## Values of Fermi velocity, volume per atom and density of states near the Fermi level in crystals that contain tellurium

The table covers 10 crystals that contain tellurium. Their Fermi velocity, volume per atom and density of states near the Fermi level were obtained from calculations with rev-vdW-DF2 in VASP.

```
crystal	mean Fermi velocity (×10⁵ m/s)	volume per atom (Å³)	DOS within 0.2 eV of the Fermi level (states/eV per atom)
AlCuTe2 (Amm2)	8.73	25.16	0.2
PdPtTe2 (R3m)	7.53	22.99	0.5
HgSnTeSe (R3m)	7.46	27.59	0.4
NiTe (R-3m)	5.93	19.84	0.6
NiPtTeS (R3m)	4.59	19.64	0.7
HfTeSe (P3m1)	3.86	27.40	0.2
MnFeTeSe (Pmm2)	3.32	19.76	0.6
CrCuTe2 (P-4m2)	3.25	24.42	0.6
VTe2 (CdI2 type)	2.86	24.74	0.7
ReTe2 (R3m)	2.54	26.01	0.8
```

Across the table, the Fermi velocity largely falls as the density of states near the Fermi level rises. Compare PdPtTe2 and HfTeSe: density of states near the Fermi level 0.5 states/eV per atom and 0.2 states/eV per atom, Fermi velocity 7.53 ×10⁵ m/s and 3.86 ×10⁵ m/s. Despite the higher density of states near the Fermi level, PdPtTe2 has the higher Fermi velocity. Averaged over the 3 crystals that contain selenium, the density of states near the Fermi level is 0.4 states/eV per atom, against 0.6 states/eV per atom for the rest.